## Calculated density and mean nearest-neighbour distance of crystals that contain germanium

For 16 crystals that contain germanium, the table gives the density and mean nearest-neighbour distance as calculated with CHGNet 0.3.0 in the chgnet package. The column of mean atomic mass is derived from the formula and is not a result of the calculations.

```json
[
  {"crystal": "GePb", "structure": "zinc blende", "mean atomic mass (u)": 139.9, "density (g/cm³)": 6.8, "mean nearest-neighbour distance (Å)": 2.809},
  {"crystal": "LaNi2Ge2", "structure": "I4/mmm", "mean atomic mass (u)": 80.3, "density (g/cm³)": 7.6, "mean nearest-neighbour distance (Å)": 2.568},
  {"crystal": "ZnCu2GeSe4", "structure": "I-42m", "mean atomic mass (u)": 72.6, "density (g/cm³)": 5.3, "mean nearest-neighbour distance (Å)": 2.433},
  {"crystal": "Ni3IrSi2Ge2", "structure": "I4mm", "mean atomic mass (u)": 71.2, "density (g/cm³)": 9.0, "mean nearest-neighbour distance (Å)": 2.405},
  {"crystal": "SrLi2HfGe2", "structure": "P-62m", "mean atomic mass (u)": 70.9, "density (g/cm³)": 5.7, "mean nearest-neighbour distance (Å)": 2.756},
  {"crystal": "FeGe", "structure": "P2_13", "mean atomic mass (u)": 64.2, "density (g/cm³)": 8.4, "mean nearest-neighbour distance (Å)": 2.415},
  {"crystal": "ZrHfTi2Si4Ge4", "structure": "C222", "mean atomic mass (u)": 64.0, "density (g/cm³)": 6.4, "mean nearest-neighbour distance (Å)": 2.647},
  {"crystal": "Mn2CoGe", "structure": "F-43m", "mean atomic mass (u)": 60.4, "density (g/cm³)": 8.5, "mean nearest-neighbour distance (Å)": 2.488},
  {"crystal": "ZrTi3Si2Ge2", "structure": "Pm", "mean atomic mass (u)": 54.5, "density (g/cm³)": 5.6, "mean nearest-neighbour distance (Å)": 2.560},
  {"crystal": "TiSiGe", "structure": "C2/m", "mean atomic mass (u)": 49.5, "density (g/cm³)": 5.4, "mean nearest-neighbour distance (Å)": 2.531},
  {"crystal": "MgGeP2", "structure": "I-42d", "mean atomic mass (u)": 39.7, "density (g/cm³)": 2.9, "mean nearest-neighbour distance (Å)": 2.410},
  {"crystal": "Si3Ge", "structure": "P-4m2", "mean atomic mass (u)": 39.2, "density (g/cm³)": 3.1, "mean nearest-neighbour distance (Å)": 2.386},
  {"crystal": "GeNi2O4", "structure": "spinel", "mean atomic mass (u)": 36.3, "density (g/cm³)": 5.8, "mean nearest-neighbour distance (Å)": 1.883},
  {"crystal": "Si7Ge", "structure": "I-42m", "mean atomic mass (u)": 33.7, "density (g/cm³)": 2.7, "mean nearest-neighbour distance (Å)": 2.375},
  {"crystal": "Si7Ge", "structure": "R3m", "mean atomic mass (u)": 33.7, "density (g/cm³)": 2.7, "mean nearest-neighbour distance (Å)": 2.370},
  {"crystal": "SiGeO4", "structure": "I4_1/amd", "mean atomic mass (u)": 27.5, "density (g/cm³)": 4.8, "mean nearest-neighbour distance (Å)": 1.687}
]
```

A higher density generally goes with a higher mean atomic mass. Mn2CoGe and ZnCu2GeSe4 run against this tendency. Mn2CoGe has the higher density, 8.5 g/cm³ against 5.3 g/cm³, but its mean atomic mass, 60.4 u, is lower than the 72.6 u of ZnCu2GeSe4. Density equals mean atomic mass over volume per atom. For ZnCu2GeSe4 the mean atomic mass is larger than for Mn2CoGe, but the volume per atom is also larger, 22.57 Å³ against 11.85 Å³, and by a greater factor. Hence ZnCu2GeSe4 is the less dense crystal. The same deviation also occurs for Ni3IrSi2Ge2 and GePb. With 9.0 g/cm³, Ni3IrSi2Ge2 has the higher density of the two (GePb: 6.8 g/cm³), yet its mean atomic mass of 71.2 u is lower than the 139.9 u of GePb. Why is GePb less dense than Ni3IrSi2Ge2 despite its heavier atoms? Its volume per atom is 34.13 Å³, that of Ni3IrSi2Ge2 is 13.14 Å³. As density is the ratio of mean atomic mass to volume per atom, the larger volume per atom of GePb explains the result. Of the crystals in the table, 3 contain nickel. Their mean density is 7.5 g/cm³, against 5.3 g/cm³ for the remaining ones.

Calculations of this kind do not show whether all of these crystals can be made. Some of them exist only on paper.